### Mean nearest-neighbour distance and surface energy of films that contain silicon

The table below lists the mean nearest-neighbour distance and surface energy of 16 films that contain silicon, calculated with MACE-MPA-0 in MACE 0.3.16.

```
crystal          crystal structure    film  mean nearest-neighbour distance (Å)  surface energy (J/m²)
Mg2Si(111)            antifluorite  11.0 Å                                2.705                    0.7
SiC2(11-20)                   P3m1   5.9 Å                                1.628                    0.8
MgSiO3(100)                   C2/m  10.4 Å                                1.787                    0.9
SrAlSi(11-20)                P-6m2   8.5 Å                                2.730                    0.9
Pt2SiGe(010)                P2_1/m   7.4 Å                                2.431                    1.2
TiNiSiGe(100)               Pmn2_1   5.8 Å                                2.435                    1.3
Si3GeC2(100)                  Imm2   4.9 Å                                1.958                    1.3
CrWSi2Ge2(010)                Amm2   9.1 Å                                2.546                    1.4
W3Si5Ge(001)                    C2   6.6 Å                                2.563                    1.8
CoPtSi2(100)                Pmn2_1   6.8 Å                                2.280                    1.9
CoSi(001)                    P2_13   8.8 Å                                2.299                    2.0
HfPdSi(010)                   Pnma   7.8 Å                                2.532                    2.1
Fe3Si(110)                   Fm-3m   4.0 Å                                2.410                    2.2
ZrIr2MoSi2(100)             Pmn2_1   7.6 Å                                2.471                    2.5
VW2Si6(001)                   Immm  14.3 Å                                2.531                    2.6
TiCoSi(010)                   Pnma   7.3 Å                                2.340                    2.6
```

The mean nearest-neighbour distance and the surface energy do not appear to be related in any clear way for these crystals. The mean nearest-neighbour distance hardly distinguishes CrWSi2Ge2(010) from VW2Si6(001), with 2.546 Å against 2.531 Å. The surface energy, by contrast, is 1.4 J/m² for CrWSi2Ge2(010) and 2.6 J/m² for VW2Si6(001).